Calculations with LDA, run in SIESTA, provide the lattice parameter a, density of states near the Fermi level and formation energy of the 16 crystals of space group R-3m that contain carbon in the table below.

| crystal | a (Å) | DOS within 0.2 eV of the Fermi level (states/eV per atom) | formation energy (eV/atom) |
|---|---|---|---|
| Mo2SiC | 2.984 | 0.72 | -0.159 |
| Nb5CN4 | 3.102 | 0.43 | -1.437 |
| Hf2Nb2MoC5 | 3.163 | 0.31 | -0.700 |
| W2SiC | 2.928 | 0.61 | 0.031 |
| Nb2SiC | 3.146 | 0.65 | -0.501 |
| NbVC2 | 3.038 | 0.42 | -0.576 |
| Ti2C | 3.034 | 0.58 | -0.741 |
| Sc2CN | 3.151 | 0.50 | -1.419 |
| ZrNbC2 | 3.204 | 0.31 | -0.862 |
| Zr2CN | 3.250 | 0.25 | -1.746 |
| Hf2CO | 3.205 | 0.25 | -2.081 |
| TaNbC2 | 3.126 | 0.33 | -0.698 |
| Ta2Nb3C5 | 3.130 | 0.36 | -0.701 |
| Ti2Nb2MoC5 | 3.080 | 0.33 | -0.670 |
| Nb2V2MoC5 | 3.038 | 0.51 | -0.451 |
| Ta2Nb2MoC5 | 3.113 | 0.38 | -0.556 |

The formation energy ranges from -2.081 eV/atom for Hf2CO to 0.031 eV/atom for W2SiC. In most cases, a crystal with a larger lattice parameter a shows a lower formation energy.

The tendency does not hold for Nb2SiC and Ti2C. Although Nb2SiC has a larger lattice parameter a (3.146 Å against 3.034 Å), its formation energy is higher than that of Ti2C (-0.501 eV/atom against -0.741 eV/atom). On average, the formation energy is -1.534 eV/atom for the 3 crystals that contain nitrogen and -0.667 eV/atom for the rest.